# Calculated values of band gap and lattice parameter a for crystals of space group P-3m1

The table lists the band gap and lattice parameter a of 7 crystals of space group P-3m1, calculated with r2SCAN+rVV10 in the unnamed code.

```json
[
  {"crystal": "MgO2H2", "band gap (eV)": 5.25, "a (Å)": 3.13},
  {"crystal": "Li2O", "band gap (eV)": 2.40, "a (Å)": 3.07},
  {"crystal": "CuI", "band gap (eV)": 2.09, "a (Å)": 4.09},
  {"crystal": "La2PI2", "band gap (eV)": 0.00, "a (Å)": 4.32},
  {"crystal": "NiTe2", "band gap (eV)": 0.00, "a (Å)": 3.85},
  {"crystal": "W2C", "band gap (eV)": 0.00, "a (Å)": 3.04},
  {"crystal": "Ta2N", "band gap (eV)": 0.00, "a (Å)": 3.07}
]
```

In this set of crystals, the lattice parameter a varied without any apparent dependence on the band gap. The lattice parameter a ranged from 3.04 Å for W2C to 4.32 Å for La2PI2.